Computed mean nearest-neighbour distance and density of crystals that contain silicon

Below are mean nearest-neighbour distance and density of 12 crystals that contain silicon, calculated with r2SCAN using VASP 6.6.1. The mean atomic mass is not a calculated result. It follows from the formula.

```
crystal        structure  mean atomic mass (u)  mean nearest-neighbour distance (Å)  density (g/cm³)
WSi3O8              Immm                    33                                 1.80              6.3
SrCaSi4             P2/c                    40                                 2.59              3.1
SiPbO4            I4_1md                    50                                 1.81              7.6
NbMoSiC             P3m1                    57                                 2.30              7.2
MgCu2SiSe4        Pmn2_1                    62                                 2.36              4.7
Ti4Ni4PtSi2Ge         Pm                    63                                 2.41              7.6
RuSi           rock salt                    65                                 2.43              7.5
Ta2Mo2Si7Ge         Imm2                    69                                 2.65              8.0
Ti2TaPd3Si2Ge         Pm                    81                                 2.51              8.9
Pd7Si2Ge2           P3m1                    86                                 2.46              8.9
LaIr3Si2          P6/mmm                   129                                 2.59             12.7
SiPb3O             Pm-3m                   133                                 2.68              9.2
```

Crystals with a higher mean atomic mass mostly have a larger mean nearest-neighbour distance as well. Ti4Ni4PtSi2Ge and SrCaSi4 go against this: Ti4Ni4PtSi2Ge has the higher mean atomic mass of the two (63 u against 40 u), yet its mean nearest-neighbour distance is smaller, 2.41 Å against 2.59 Å. The mean nearest-neighbour distance is largest for SiPb3O and smallest for WSi3O8, at 2.68 Å and 1.80 Å respectively.